Using BLYP in Quantum ESPRESSO, we obtained the maximum atomic spin moment, Fermi velocity and density of states near the Fermi level of 13 crystals of two elements. The table shows them. Structural relaxation was done separately, with PBEsol. The mean atomic mass comes from the chemical formula, not from the calculations.

```
crystal  structure  max. spin moment of an atom (μB)  mean atomic mass (u)  mean Fermi velocity (×10⁵ m/s)  DOS within 0.2 eV of the Fermi level (states/eV per atom)
FePt        P4/mmm                              2.89                125.46                             5.3                                                      0.623
FePd        P4/mmm                              2.92                 81.13                             4.8                                                      0.643
CoRu     CsCl type                              1.38                 80.00                             3.1                                                      1.765
CoRu          R-3m                              1.08                 80.00                             4.2                                                      1.333
Fe2Pd       I4/mmm                              2.76                 72.70                             3.5                                                      0.801
Ni3Pd         Pmmm                              0.70                 70.62                             2.2                                                      1.615
Co3Cu        P-6m2                              1.65                 60.09                             2.9                                                      0.961
Ni3Cu        P-6m2                              0.66                 59.91                             2.2                                                      1.471
FeCo     CsCl type                              2.73                 57.39                             3.5                                                      0.741
FeNi        P4/mmm                              2.58                 57.27                             4.7                                                      0.605
MnNi     CsCl type                              3.35                 56.82                             3.3                                                      0.764
Fe2Ni       I4/mmm                              2.48                 56.79                             3.8                                                      0.747
CrB2        P6/mmm                              0.87                 24.54                             2.5                                                      0.889
```

The maximum atomic spin moment is largest for MnNi, at 3.35 μB, and smallest for Ni3Cu, at 0.66 μB. Crystals with a higher density of states near the Fermi level tend to have a smaller maximum atomic spin moment. MnNi and FeNi go against this trend. The density of states near the Fermi level of MnNi is higher (0.764 states/eV per atom against 0.605 states/eV per atom). Yet its maximum atomic spin moment is larger: 3.35 μB against 2.58 μB. The mean maximum atomic spin moment is 2.73 μB among the 6 crystals that contain iron and 1.38 μB among the remaining ones.